**Formation energy and volume per atom for a set of crystals that contain tin**

The table below lists the formation energy and volume per atom of 14 crystals that contain tin, calculated with revPBE in VASP 6.6.1.

```
crystal       structure  formation energy (eV/atom)  volume per atom (Å³)
Si2Ge3Sn         C222_1                       0.062                24.864
SnPb2SeS2          P3m1                      -0.465                28.021
SiGeSn2O8            P1                      -1.635                19.388
SnPbBiP             R3m                       0.219                36.280
SnPbBiAs            R3m                       0.131                37.708
Si2Ge3Sn           C222                       0.074                24.920
SnSiO4           P2_1/c                      -1.871                10.293
Ni3Sn             Fm-3m                      -0.126                13.346
Sr2HfSnO6         Fm-3m                      -2.631                14.276
SnSiO4               C2                      -1.928                18.845
SiGe2Sn3           P3m1                       0.111                30.212
Sr4Sn2BiSbP4       I4mm                      -0.691                30.380
SiGeSn2O8           P-1                      -1.651                10.824
GeSnO4               C2                      -1.355                20.046
```

In terms of volume per atom, SnPbBiAs comes out on top with 37.708 Å³, and SnSiO4 (P2_1/c) at the bottom with 10.293 Å³. A larger volume per atom mostly goes together with a higher formation energy in this table. A counterexample is given by SiGeSn2O8 (P1) and Ni3Sn. Although SiGeSn2O8 (P1) has the larger volume per atom (19.388 Å³ against 13.346 Å³), a lower formation energy is obtained for it (-1.635 eV/atom against -0.126 eV/atom). Averaged over the 3 crystals that contain bismuth, the volume per atom comes to 34.789 Å³, while the other crystals give a mean of 19.549 Å³.